Table of mean nearest-neighbour distance, formation energy and density for crystals that contain platinum

Listed in this table are 14 crystals that contain platinum, together with their mean nearest-neighbour distance, formation energy and density. All values were calculated with rev-vdW-DF2 using VASP.

| crystal | structure | mean nearest-neighbour distance (Å) | formation energy (eV/atom) | density (g/cm³) |
|---|---|---|---|---|
| PtWSnTe6 | P3m1 | 2.82 | -0.0380 | 8.5 |
| PtW2Te4Se2 | P3m1 | 2.65 | -0.0574 | 9.2 |
| TaPt2Te6 | C2/m | 2.73 | -0.2550 | 9.3 |
| PtWSe4 | P3m1 | 2.54 | -0.2620 | 8.9 |
| Pt3Te4Se2 | R3 | 2.64 | -0.3651 | 9.8 |
| PtSn2Se5S | Cm | 2.59 | -0.3737 | 6.4 |
| TaPtTe2Se2 | Pm | 2.60 | -0.4007 | 8.9 |
| CrPtSe4 | P-3m1 | 2.52 | -0.4037 | 7.6 |
| PtSnSe3S | Pm | 2.52 | -0.4060 | 7.1 |
| Pt2SeS3 | P3m1 | 2.43 | -0.4358 | 7.9 |
| HfPt3Te4Se4 | P3m1 | 2.61 | -0.4734 | 9.0 |
| MnPtS4 | P2/m | 2.35 | -0.5482 | 5.9 |
| VPtSe3S | P3m1 | 2.48 | -0.5517 | 7.1 |
| TiPtS4 | P-3m1 | 2.42 | -0.9633 | 5.4 |

Crystals with a larger mean nearest-neighbour distance tend, on the whole, to have a higher formation energy as well. Compare HfPt3Te4Se4 and PtWSe4: the mean nearest-neighbour distance is larger for HfPt3Te4Se4 (2.61 Å against 2.54 Å), whereas the formation energy of HfPt3Te4Se4 is lower (-0.4734 eV/atom against -0.2620 eV/atom). This does not follow the tendency.

These calculations leave open whether every crystal listed can be synthesised. Several of them exist only on paper.